# Density and mean nearest-neighbour distance for a set of crystals of space group P4/nmm

Shown below are 16 crystals of space group P4/nmm with their density and mean nearest-neighbour distance. All values were calculated with PET-MAD-S 1.6 using UPET.

```
crystal     density (g/cm³)  mean nearest-neighbour distance (Å)
NbAlC                   5.7                               2.0298
HfTaN2                 14.5                               2.2007
TaNbN                  12.2                               2.2259
Hf2CN                  13.2                               2.2495
YN                      5.4                               2.2945
LaFeAsO                 7.0                               2.3319
BaZnNF                  6.1                               2.3608
Cu2As                   8.0                               2.4503
ThSO                    8.8                               2.5915
TaPtGe                 14.7                               2.5916
ZnAu                   13.3                               2.6433
YInPt2P                10.6                               2.6480
BaScGeF                 4.4                               2.7128
CsKScAgCl6              3.2                               2.7348
InAu                   11.8                               2.7553
SrPd2Sb2                7.7                               2.8361
```

No consistent pattern links the density to the mean nearest-neighbour distance in these data. The largest mean nearest-neighbour distance in the table belongs to SrPd2Sb2 (2.8361 Å), the smallest to NbAlC (2.0298 Å).